For 6 sheets that contain nitrogen, the band gap, ionisation energy and electron affinity were calculated with PBE+D3(BJ) using Quantum ESPRESSO 7.5, and the results are given below.

\begin{tabular}{lrrrr}
\hline
crystal & form & band gap (eV) & ionisation energy (eV) & electron affinity (eV) \\
\hline
Sn2BrN & 2 layers & 0.39 & 5.29 & 4.9 \\
In2NCl & 2 layers & 1.01 & 5.78 & 4.8 \\
AgNO2 & 2 layers & 1.13 & 6.46 & 5.3 \\
AlB3P2N2 & single layer & 1.67 & 5.32 & 3.6 \\
AlBN2 & single layer & 3.31 & 5.28 & 2.0 \\
BN & single layer & 4.59 & 5.82 & 1.2 \\
\hline
\end{tabular}

The band gap ranges from 0.39 eV for Sn2BrN to 4.59 eV for BN. A tendency is seen for the electron affinity to be smaller where the band gap is larger. One deviation is found for AgNO2 and Sn2BrN. The band gap is 1.13 eV for AgNO2 and 0.39 eV for Sn2BrN, while the electron affinity is 5.3 eV and 4.9 eV, so the electron affinity of AgNO2 is larger despite its larger band gap. A mean band gap of 3.19 eV is obtained for the 3 crystals that contain boron, compared with 0.84 eV for the others.